Here you will find 9 crystals that contain tellurium together with their Young's modulus, transverse speed of sound and mean nearest-neighbour distance. Every value comes from a PET-MAD-S 1.6 calculation run in UPET.

```
crystal      structure  Young's modulus (GPa)  transverse speed of sound (km/s)  mean nearest-neighbour distance (Å)
Pb8Te4Se3S      I4/mmm                   49.1                              1.56                               3.1215
Cd8Te3Se3S2         Pm                   37.4                              1.59                               2.6448
Pb6Te5Se          P2/m                   52.5                              1.61                               3.2150
Cd4TeSe2S           Cm                   39.4                              1.63                               2.6270
Cu3SbTe4          C2/m                   51.0                              1.64                               2.6888
Ge4Sn4Te7Se         Cm                   40.5                              1.66                               2.8400
Zn5Cd2Te7          R3m                   52.3                              1.89                               2.6696
CaSnTe2         P4/mmm                   61.5                              2.15                               3.1857
Ga2GeTe          I-42d                   74.9                              2.35                               2.5094
```

Among the crystals in the table, Ga2GeTe has the highest transverse speed of sound at 2.35 km/s, and Pb8Te4Se3S has the lowest at 1.56 km/s. On the whole, Young's modulus and transverse speed of sound rise together here: a higher Young's modulus usually comes with a higher transverse speed of sound. The trend does not hold for Pb6Te5Se and Ge4Sn4Te7Se. Pb6Te5Se has a higher Young's modulus than Ge4Sn4Te7Se (52.5 GPa and 40.5 GPa). Its transverse speed of sound of 1.61 km/s is still lower than the 1.66 km/s of Ge4Sn4Te7Se.